Crystals of space group Pm-3m that contain fluorine: mean nearest-neighbour distance, band gap and density

The table lists the mean nearest-neighbour distance, band gap and density of 12 crystals of space group Pm-3m that contain fluorine, calculated with PBEsol in the unnamed plane-wave code.

| crystal | mean nearest-neighbour distance (Å) | band gap (eV) | density (g/cm³) |
|---|---|---|---|
| Cs3RbF4 | 2.94 | 5.265 | 4.57 |
| Cs3KF4 | 2.92 | 5.173 | 4.28 |
| CsRb3F4 | 2.86 | 5.177 | 4.14 |
| CsK3F4 | 2.77 | 5.040 | 3.20 |
| Li4Cl3F | 2.44 | 5.736 | 2.18 |
| CaPb3F8 | 2.44 | 4.426 | 6.99 |
| Ca3PbF8 | 2.39 | 4.946 | 4.66 |
| Ca3CdF8 | 2.34 | 5.034 | 4.03 |
| CaCd3F8 | 2.34 | 3.531 | 5.60 |
| Na3LiF4 | 2.26 | 6.546 | 2.74 |
| Li4ClF3 | 2.19 | 7.407 | 2.37 |
| NaLi3F4 | 2.11 | 7.767 | 2.64 |

Density and band gap tended to move in opposite directions: where the density was higher, the band gap was mostly smaller. Cs3RbF4 was an exception when compared with CsK3F4. Its density was higher, 4.57 g/cm³ against 3.20 g/cm³, and yet its band gap was larger, 5.265 eV against 5.040 eV. The mean band gap was 6.864 eV for the 4 crystals that contain lithium, and 4.824 eV for the rest. Of all entries, the band gap of NaLi3F4 was largest (7.767 eV), and that of CaCd3F8 was smallest (3.531 eV).